**Exercise on crystals of two elements: mean nearest-neighbour distance and density of states at the Fermi level**

For this exercise we calculated the mean nearest-neighbour distance and density of states at the Fermi level of 8 crystals of two elements with PBE+D3(BJ), using VASP, and collected the results in the table. The column with the mean atomic mass comes straight from the formula, not from the calculations.

\begin{tabular}{lrrrr}
\hline
crystal & structure & mean atomic mass (u) & mean nearest-neighbour distance (Å) & DOS at the Fermi level (states/eV per atom) \\
\hline
YCl & R-3m & 62 & 2.76 & 2.123 \\
HfCl3 & P-31m & 71 & 2.51 & 0.742 \\
TiCl3 & P-31m & 39 & 2.41 & 0.731 \\
SnCl3 & P-31m & 56 & 2.65 & 1.271 \\
ZrCl3 & P-31m & 49 & 2.54 & 0.898 \\
ZrCl & R-3m & 63 & 2.62 & 0.294 \\
IrS2 & CdI2 type & 85 & 2.36 & 0.473 \\
TiS2 & CdI2 type & 37 & 2.41 & 0.174 \\
\hline
\end{tabular}

- Of the crystals in the table, YCl has the highest density of states at the Fermi level, 2.123 states/eV per atom, and TiS2 has the lowest, 0.174 states/eV per atom.
- In most cases, the crystal with the higher density of states at the Fermi level also has the larger mean nearest-neighbour distance.
- The tendency does not hold for HfCl3 and ZrCl. The density of states at the Fermi level of HfCl3 is higher, 0.742 states/eV per atom against 0.294 states/eV per atom, but its mean nearest-neighbour distance, 2.51 Å, is smaller than that of ZrCl, 2.62 Å.
- Do not expect a monotonic trend everywhere: in TiCl3 0.731 states/eV per atom, ZrCl3 0.898 states/eV per atom, HfCl3 0.742 states/eV per atom, the density of states at the Fermi level changes direction along the group.